We ran optB88-vdW calculations in SIESTA on 8 crystals of space group P3m1 that contain iodine and collected their volume per atom and minimum direct gap in the table below.

| crystal | volume per atom (Å³) | minimum direct gap (eV) |
|---|---|---|
| Ca3SnI8 | 40.423 | 2.358 |
| Sr3SnI8 | 43.997 | 2.138 |
| SnPb3I8 | 42.575 | 2.064 |
| Ba3SnI8 | 47.879 | 1.870 |
| Ge3SnI8 | 37.801 | 1.754 |
| Sc2Te2ICl | 30.977 | 1.415 |
| Bi2Te2ICl | 36.518 | 1.014 |
| Sb2Te2ICl | 34.807 | 0.639 |

- The volume per atom and the minimum direct gap mostly rise together here, with a few crystals out of step.
- Take Ba3SnI8 (volume per atom 47.879 Å³, minimum direct gap 1.870 eV) and Ca3SnI8 (volume per atom 40.423 Å³, minimum direct gap 2.358 eV). The first has the larger volume per atom, but its minimum direct gap is smaller, which goes against the trend.
- The largest volume per atom belongs to Ba3SnI8, with 47.879 Å³, and the smallest volume per atom to Sc2Te2ICl, with 30.977 Å³.
- Look at Ca3SnI8 40.423 Å³, Sr3SnI8 43.997 Å³, Ba3SnI8 47.879 Å³. One element is swapped for the next one down its group each time, and the volume per atom increases at every step.